Density of states near the Fermi level and net spin moment per atom computed for crystals of two elements

Calculations with WC in Quantum ESPRESSO 7.5 give the density of states near the Fermi level and net spin moment per atom of the 7 crystals of two elements shown in the table. The geometries used here come from an earlier relaxation with r2SCAN.

| crystal | structure | DOS within 0.2 eV of the Fermi level (states/eV per atom) | net moment per atom (μB) |
|---|---|---|---|
| MoO2 | P4_2/mnm | 0.4 | 0.634 |
| NiO | rock salt | 0.7 | 0.791 |
| Co5Pd | P-3m1 | 1.1 | 1.478 |
| InFe | P6/mmm | 0.8 | 1.029 |
| FeSn | P6/mmm | 0.8 | 1.020 |
| VO2 | P4_2/mnm | 0.5 | 0.332 |
| FeSb | P6/mmm | 0.9 | 1.179 |

At one end of the net spin moment per atom range stands Co5Pd with 1.478 μB. At the other end stands VO2 with 0.332 μB. The density of states near the Fermi level and the net spin moment per atom tend to rise together: where the density of states near the Fermi level is higher, the net spin moment per atom is usually larger too. An exception: VO2 has a higher density of states near the Fermi level than MoO2 (0.5 states/eV per atom and 0.4 states/eV per atom), but the net spin moment per atom of VO2, 0.332 μB, is smaller than that of MoO2, 0.634 μB. The mean net spin moment per atom is 0.586 μB over the 3 crystals that contain oxygen and 1.176 μB over the rest.